Films that contain tungsten: surface energy and work function

The following table gives calculated values of surface energy and work function for 7 films that contain tungsten. All calculations used PBEsol and were run in Quantum ESPRESSO.

| crystal | crystal structure | film | surface energy (J/m²) | work function (eV) |
|---|---|---|---|---|
| NiW(101) | P4/mmm | 10.8 Å | 2.67 | 5.174 |
| WMoSi3Ge(110) | P4mm | 6.8 Å | 2.32 | 4.377 |
| V2W3(110) | C2/m | 4.1 Å | 3.46 | 4.487 |
| WO3(11-20) | P6/mmm | 4.9 Å | 2.01 | 5.859 |
| TaW2N3(10-10) | P-62m | 8.6 Å | 2.23 | 4.637 |
| WN2(11-20) | P6_3/mmc | 8.7 Å | 3.69 | 3.971 |
| Ta2WMo2(100) | C2/m | 13.0 Å | 3.26 | 4.069 |

A higher surface energy mostly goes with a smaller work function in this table. The trend does not hold for every pair. NiW(101) has the higher surface energy (2.67 J/m² against 2.32 J/m²), yet its work function is larger than that of WMoSi3Ge(110) (5.174 eV against 4.377 eV).